# Computed bulk modulus, heat capacity at 300 K and formation energy for a set of crystals that contain strontium

The table below lists the bulk modulus, heat capacity at 300 K and formation energy of 7 crystals that contain strontium, calculated with PBEsol in Quantum ESPRESSO 7.5.

```
crystal      structure  bulk modulus (GPa)  isobaric heat capacity at 300 K (J/(K·mol of atoms))  formation energy (eV/atom)
Sr4Se3S          Pm-3m               47.22                                                  24.6                       -2.10
SrTe         rock salt               36.11                                                  25.0                       -1.74
Sr3CaTe4         Pm-3m               36.79                                                  24.9                       -1.70
SrPb3Se4         Pm-3m               51.26                                                  25.5                       -0.92
BaSrCd4As4        C2/m               52.38                                                  24.7                       -0.62
SrCd2Si2        I4/mmm               61.41                                                  24.4                       -0.25
Sr3Ca       Cu3Au type               13.44                                                  26.0                        0.01
```

The highest heat capacity at 300 K in the table belongs to Sr3Ca, at 26.0 J/(K·mol of atoms), and the lowest to SrCd2Si2, at 24.4 J/(K·mol of atoms). Sorting the table by heat capacity at 300 K shows the bulk modulus generally decreasing, with some exceptions. Compare SrPb3Se4 with Sr3CaTe4: the former has the higher heat capacity at 300 K, at 25.5 J/(K·mol of atoms) against 24.9 J/(K·mol of atoms), but its bulk modulus of 51.26 GPa is higher than the 36.79 GPa of Sr3CaTe4.